What the table holds is the minimum direct gap, electron affinity and ionisation energy of 9 sheets that contain selenium, and every value comes from an HSE06@PBE calculation run in GPAW 26.7.0. Before any of these calculations, the crystal structures had been relaxed with r2SCAN+rVV10, which is another method.

```
crystal,form,minimum direct gap (eV),electron affinity (eV),ionisation energy (eV)
Sn2SeS,single layer,2.036,3.06,4.842
MoSe2,3 layers,1.873,3.66,5.185
GeSnSeS,2 layers,1.622,3.69,5.009
SnSe,3 layers,1.606,3.48,4.692
WMoTe3Se,2 layers,1.496,3.59,5.014
Sn2TeSe,single layer,1.273,3.17,4.446
Ge2TeSe,2 layers,1.192,3.28,4.467
Ge2Sb2Se5,single layer,0.926,4.50,5.393
BiSb5Te6Se3,2 layers,0.783,4.28,5.028
```

Most of the time, the crystal with the larger electron affinity is also the one with the higher ionisation energy. Not every pair fits. With 3.28 eV, Ge2TeSe has a larger electron affinity than Sn2SeS (3.06 eV), and still its ionisation energy of 4.467 eV is lower than that of Sn2SeS, 4.842 eV. Of all the crystals here, Ge2Sb2Se5 gives the largest electron affinity, 4.50 eV, and Sn2SeS the smallest electron affinity, 3.06 eV. The 4 crystals that contain tin have a mean electron affinity of 3.35 eV, and the rest a mean of 3.86 eV.